Exercise: lattice parameter a and density of states near the Fermi level for crystals with the fcc structure

Below are 10 crystals with the fcc structure. For each one the lattice parameter a and density of states near the Fermi level were calculated with SCAN, using VASP.

| crystal | a (Å) | DOS within 0.2 eV of the Fermi level (states/eV per atom) |
|---|---|---|
| Zn | 3.82 | 0.29 |
| In | 4.68 | 0.41 |
| Li | 4.36 | 0.47 |
| Sn | 4.81 | 0.49 |
| Co | 3.50 | 0.59 |
| Sb | 4.74 | 0.67 |
| Ta | 4.17 | 1.13 |
| W | 3.98 | 1.15 |
| Ca | 5.55 | 1.20 |
| Mn | 3.45 | 1.26 |

The density of states near the Fermi level and the lattice parameter a show no clear relation in this table. Mn has the highest density of states near the Fermi level in the table, 1.26 states/eV per atom. The lowest density of states near the Fermi level belongs to Zn, with 0.29 states/eV per atom.